Below you'll find mean nearest-neighbour distance, elastic constant C44 and longitudinal speed of sound for 8 crystals that contain oxygen. These are calculated values (SevenNet-l3i5+D3(BJ), run in SevenNet). The values for mean atomic mass follow from the formula alone and weren't calculated.

\begin{tabular}{lrrrr}
\hline
crystal & mean nearest-neighbour distance (Å) & C44 (GPa) & longitudinal speed of sound (km/s) & mean atomic mass (u) \\
\hline
Cs3RbO2 (R-3m) & 2.82 & 2.58 & 2.170 & 86.0 \\
HfTiPb2O6 (Fm-3m) & 2.16 & 64.49 & 5.466 & 73.7 \\
ScAuO2 (R-3m) & 2.08 & 16.24 & 4.734 & 68.5 \\
AlIn3O6 (R3) & 2.00 & 70.53 & 6.389 & 46.7 \\
HfZn4SiO8 (I-4) & 1.84 & 36.47 & 5.227 & 42.6 \\
ScGa2InO6 (R3) & 1.98 & 63.70 & 6.607 & 39.5 \\
ZrTiZn2O6 (R3) & 1.97 & 60.67 & 6.980 & 36.6 \\
NaLiNbSbO6 (R3) & 2.01 & 90.09 & 7.084 & 34.1 \\
\hline
\end{tabular}

NaLiNbSbO6 has the highest elastic constant C44 in the table (90.09 GPa), and Cs3RbO2 has the lowest elastic constant C44 (2.58 GPa). Going up in elastic constant C44, the longitudinal speed of sound mostly goes up as well: a higher elastic constant C44 tends to come with a higher longitudinal speed of sound. One exception is HfTiPb2O6 compared with ZrTiZn2O6: the elastic constant C44 of HfTiPb2O6 is higher (64.49 GPa against 60.67 GPa), but its longitudinal speed of sound is lower, at 5.466 km/s against 6.980 km/s.